Maximum zone-centre phonon frequency without LO shift and degree of spin polarisation near the Fermi level for a set of crystals of two elements

Calculated maximum zone-centre phonon frequency without LO shift and degree of spin polarisation near the Fermi level are tabulated for 6 crystals of two elements. Calculations were done with PBE in GPAW. The mean atomic mass column is fixed by composition and is not a result of the calculations.

| crystal | structure | mean atomic mass (u) | max. phonon at Γ, no LO shift (cm⁻¹) | degree of spin polarisation (%) |
|---|---|---|---|---|
| TiAg3 | Cu3Au type | 92.9 | 175.29 | 56.4 |
| Ag3Ru | Cu3Au type | 106.2 | 179.11 | 18.8 |
| InNi3 | Cu3Au type | 72.7 | 240.00 | 54.0 |
| MnNi | CsCl type | 56.8 | 244.58 | 60.9 |
| Co2Ag | CdI2 type | 75.2 | 280.87 | 52.7 |
| GaFe3 | Cu3Au type | 59.3 | 287.77 | 38.1 |

A tendency is seen: as the mean atomic mass rises, the maximum zone-centre phonon frequency without LO shift mostly falls. The trend is not followed by Ag3Ru and TiAg3. The mean atomic mass of Ag3Ru is higher (106.2 u, against 92.9 u for TiAg3), while the maximum zone-centre phonon frequency without LO shift of Ag3Ru, at 179.11 cm⁻¹, is higher than the 175.29 cm⁻¹ of TiAg3.